The table lists the lattice parameter a and band gap of 9 crystals with the spinel structure. All values were calculated with PBE in GPAW.

```
crystal     a (Å)  band gap (eV)
HfZn2O4    8.7681           2.54
Na2WSe4   11.7412           1.26
ZnRh2O4    8.6426           0.81
MgIn2Se4  11.4352           0.75
MnCr2S4   10.1204           0.37
LiCo2S4    9.6419           0.00
Sc2FeS4   10.4935           0.00
Ga2CdSe4  11.0956           0.00
CoNi2S4    9.3965           0.00
```

The lattice parameter a is largest for Na2WSe4, at 11.7412 Å, and smallest for ZnRh2O4, at 8.6426 Å. The lattice parameter a and the band gap show no clear relation in this table. Splitting the table helps here. The 3 crystals that contain selenium have a mean lattice parameter a of 11.4240 Å, the others one of 9.5105 Å.